Data on longitudinal speed of sound, entropy at 298 K and Poisson's ratio for crystals that contain selenium

Listed below are 8 crystals that contain selenium with their longitudinal speed of sound, entropy at 298 K and Poisson's ratio, as obtained from LDA calculations in Quantum ESPRESSO.

```
crystal               longitudinal speed of sound (km/s)  entropy at 298 K (J/(K·mol of atoms))  Poisson's ratio
SnSe (rock salt)                                   4.067                                   46.0           0.2593
YSe (rock salt)                                    4.849                                   36.8           0.3177
LaSe (rock salt)                                   4.415                                   39.4           0.3100
Be2TeSe (P-4m2)                                    5.293                                   23.7           0.2255
Pb4SeS3 (Pm-3m)                                    3.652                                   45.7           0.2758
Na2Se (antifluorite)                               4.251                                   36.0           0.2582
PbSe (rock salt)                                   3.424                                   49.7           0.2726
BeSe (zinc blende)                                 5.989                                   21.2           0.2254
```

Crystals with a higher entropy at 298 K tend to have a lower longitudinal speed of sound. Against the trend, SnSe, although its entropy at 298 K (46.0 J/(K·mol of atoms)) is higher than that of Pb4SeS3 (45.7 J/(K·mol of atoms)), has a longitudinal speed of sound of 4.067 km/s, which is higher than the 3.652 km/s of Pb4SeS3. The highest entropy at 298 K in the table belongs to PbSe (49.7 J/(K·mol of atoms)), the lowest entropy at 298 K to BeSe (21.2 J/(K·mol of atoms)).